**Computed band gaps of crystals that contain hafnium**

Here we turn to 11 crystals that contain hafnium. Their band gaps, as listed in the table, come from calculations with HSE06 performed in VASP 6.6.1. Before these calculations, all structures were relaxed with PBE. The mean atomic mass is not a calculated result. It follows directly from the chemical formula.

| crystal | mean atomic mass (u) | band gap (eV) |
|---|---|---|
| Zr2HfTiSe8 (P-42m) | 86.7 | 1.0 |
| ZrHfTi2O8 (P-1) | 41.1 | 3.6 |
| LiLaHf3PbO9 (P3m1) | 68.8 | 5.3 |
| ZrHf3O8 (C2/m) | 62.9 | 5.3 |
| ZrHfTi2O8 (P422) | 41.1 | 4.6 |
| Hf2TeS3 (Ima2) | 96.8 | 0.4 |
| HfTiO4 (Pmn2_1) | 48.4 | 5.0 |
| HfTiO4 (Cmmm) | 48.4 | 3.6 |
| HfO2 (P4_2/nmc) | 70.2 | 6.3 |
| ZrHfTiSiO8 (Pmm2) | 39.5 | 4.5 |
| HfTi3O8 (P-4m2) | 37.5 | 3.5 |

No clear relation between mean atomic mass and band gap emerges from this table. The largest band gap in the table, 6.3 eV, belongs to HfO2, whereas Hf2TeS3 has the smallest, 0.4 eV.